## Point defects in crystals that contain carbon compared by maximum atomic spin moment and maximum gap near the Fermi level

For 7 point defects in crystals that contain carbon, the table gives the maximum atomic spin moment and maximum gap near the Fermi level as calculated with PBE in Quantum ESPRESSO 7.5.

<table>
<tr><th>crystal</th><th>crystal structure</th><th>defect</th><th>max. spin moment of an atom (μB)</th><th>max. gap near the Fermi level (eV)</th></tr>
<tr><td>CoNiC2O6</td><td>R-3</td><td>Cu-doped, cell of 40 atoms</td><td>2.5</td><td>0.35</td></tr>
<tr><td>MgCO3</td><td>R-3c</td><td>C vacancy, cell of 39 atoms</td><td>1.1</td><td>3.14</td></tr>
<tr><td>NaYC2O6</td><td>C2</td><td>B-doped, cell of 30 atoms</td><td>0.3</td><td>4.47</td></tr>
<tr><td>C</td><td>diamond</td><td>C interstitial, cell of 33 atoms</td><td>0.3</td><td>0.98</td></tr>
<tr><td>GeC</td><td>zinc blende</td><td>C interstitial, cell of 55 atoms</td><td>0.2</td><td>0.70</td></tr>
<tr><td>CaCN2</td><td>R-3m</td><td>N-on-C antisite, cell of 32 atoms</td><td>0.2</td><td>3.20</td></tr>
<tr><td>Si6GeC5</td><td>P31m</td><td>H interstitial, cell of 37 atoms</td><td>0.2</td><td>0.66</td></tr>
</table>

The maximum atomic spin moment does not follow the maximum gap near the Fermi level in any clear way across these crystals.